This entry collects outward shift of the neighbours, gap between filled and empty levels and defect formation energy of 11 point defects in crystals that contain hydrogen, each obtained with PBEsol in the unnamed plane-wave code.

```
crystal,crystal structure,defect,mean outward shift of neighbours (Å),gap between filled and empty levels (eV),defect formation energy (eV)
KLaZnH6,P3m1,"Zn vacancy, cell of 53 atoms",0.207,0.00,3.39
ZnH4SeN2,P2_1,"Zn-on-Se antisite, cell of 32 atoms",0.043,0.00,4.30
CdHClO,P6_3mc,"Cd vacancy, cell of 31 atoms",0.299,0.00,5.75
Ca2AsH,P4/mmm,"H vacancy, cell of 31 atoms",0.042,0.00,1.36
PH4F,P6_3mc,"H vacancy (next to 1 F), cell of 35 atoms",1.905,1.00,2.04
MgAl2H8,–,"Al vacancy, sheet, cell of 43 atoms",-0.513,1.41,6.19
InHO2,Pmn2_1,"O vacancy (site 2 of 2), cell of 31 atoms",0.061,1.56,4.12
Al2H2SO3,–,"O vacancy (site 3 of 3), sheet, cell of 31 atoms",-1.003,2.01,4.38
ZnH2O2,–,"O vacancy, sheet, cell of 34 atoms",-1.122,2.28,3.42
LiH3C3N3ClO3,R3m,"O vacancy, cell of 27 atoms",-0.197,3.25,4.40
NaHO,P2_1/m,"O vacancy, cell of 23 atoms",-0.767,3.42,3.63
```

A larger outward shift of the neighbours generally goes with a smaller gap between filled and empty levels across these crystals. Compare the H vacancy in PH4F with the Zn-on-Se antisite in ZnH4SeN2: the outward shift of the neighbours is 1.905 Å against 0.043 Å, while the gap between filled and empty levels is 1.00 eV against 0.00 eV, so the gap between filled and empty levels of the H vacancy in PH4F is larger despite its larger outward shift of the neighbours. The same deviation occurs for the O vacancy in InHO2 and the H vacancy in Ca2AsH. With an outward shift of the neighbours of 0.061 Å against 0.042 Å, the O vacancy in InHO2 has the larger outward shift of the neighbours, while its gap between filled and empty levels (1.56 eV) is larger than that of the H vacancy in Ca2AsH (0.00 eV). The 6 crystals that contain oxygen have a mean gap between filled and empty levels of 2.09 eV, the others one of 0.48 eV.